### Table of surface energy and mean nearest-neighbour distance for films that contain iron

Below are the surface energy and mean nearest-neighbour distance of 12 films that contain iron. The calculations used PET-OMat-S as implemented in UPET.

| crystal | crystal structure | film | surface energy (J/m²) | mean nearest-neighbour distance (Å) |
|---|---|---|---|---|
| Fe4B3(001) | C2/c | 3.7 Å | 3.40 | 1.9227 |
| FeCoB2(010) | P2_1/m | 4.5 Å | 3.06 | 1.9389 |
| TiFe2Si(110) | Heusler | 6.0 Å | 2.58 | 2.4136 |
| FeCo8(100) | I4/mmm | 11.1 Å | 2.55 | 2.4202 |
| FeNi2Pt(110) | Pmmm | 4.2 Å | 1.78 | 2.4717 |
| AlGaFe3(10-11) | R-3m | 12.5 Å | 1.73 | 2.4644 |
| FeCoPt2(110) | Pmmm | 8.7 Å | 1.73 | 2.6003 |
| Al5FeCu4(101) | P4/mmm | 11.5 Å | 1.57 | 2.5083 |
| FeSb2(010) | Pnnm | 6.4 Å | 0.88 | 2.5760 |
| Na2FeCoF6(110) | C2/m | 8.9 Å | 0.62 | 2.0546 |
| AlFeF5(100) | Immm | 7.2 Å | 0.61 | 1.8232 |
| TiFeS2(10-10) | P-3m1 | 8.7 Å | 0.52 | 2.3472 |

In this table the surface energy and the mean nearest-neighbour distance show no clear relation. Of all entries, FeCoPt2(110) has the largest mean nearest-neighbour distance (2.6003 Å) and AlFeF5(100) the smallest mean nearest-neighbour distance (1.8232 Å).